Calculated transverse speed of sound, density and volume per atom of crystals of space group C2/m

We computed the transverse speed of sound, density and volume per atom of 12 crystals of space group C2/m with PET-OMAD-S in UPET. The values are listed below. The column with the mean atomic mass contains no calculated values. These follow from the formula of each crystal.

| crystal | transverse speed of sound (km/s) | density (g/cm³) | mean atomic mass (u) | volume per atom (Å³) |
|---|---|---|---|---|
| Ti6CN5 | 5.73 | 5.5 | 30.77 | 9.4 |
| YAl2InN4 | 4.40 | 6.0 | 39.21 | 10.8 |
| CuAu3Sn4 | 1.52 | 10.9 | 141.16 | 21.4 |
| TiTa2VC4 | 4.00 | 10.4 | 63.59 | 10.1 |
| ZrHfAu4 | 1.54 | 16.2 | 176.27 | 18.1 |
| La4AlAgSn2 | 1.75 | 7.1 | 115.99 | 27.1 |
| W6C5 | 3.39 | 16.3 | 105.74 | 10.7 |
| AlGa2Cu3O6 | 3.21 | 5.9 | 37.76 | 10.6 |
| Nb3Al8 | 4.22 | 4.7 | 44.96 | 15.9 |
| InSb | 1.19 | 7.5 | 118.29 | 26.2 |
| ScAlInN3 | 4.51 | 5.9 | 38.13 | 10.7 |
| Ga2O3 | 3.52 | 5.9 | 37.49 | 10.6 |

Of all entries, Ti6CN5 shows the highest transverse speed of sound, at 5.73 km/s, while InSb shows the lowest transverse speed of sound, at 1.19 km/s. Looking down the table, one sees that the transverse speed of sound mostly runs opposite to the mean atomic mass: crystals with a higher mean atomic mass usually have a lower transverse speed of sound. The trend does not hold for YAl2InN4 and Ga2O3. Although YAl2InN4 has the higher mean atomic mass of the two (39.21 u against 37.49 u), its transverse speed of sound is higher than that of Ga2O3 (4.40 km/s against 3.52 km/s). The comparison of TiTa2VC4 with AlGa2Cu3O6 gives a further counterexample. The mean atomic mass is higher for TiTa2VC4 (63.59 u) than for AlGa2Cu3O6 (37.76 u), while the transverse speed of sound is higher for TiTa2VC4 (4.00 km/s) than for AlGa2Cu3O6 (3.21 km/s). The 3 crystals that contain nitrogen have a mean transverse speed of sound of 4.88 km/s, compared with 2.70 km/s for the remaining crystals. Not all of these crystals are necessarily possible to make. Calculations like these cannot settle that, and some are known only on paper.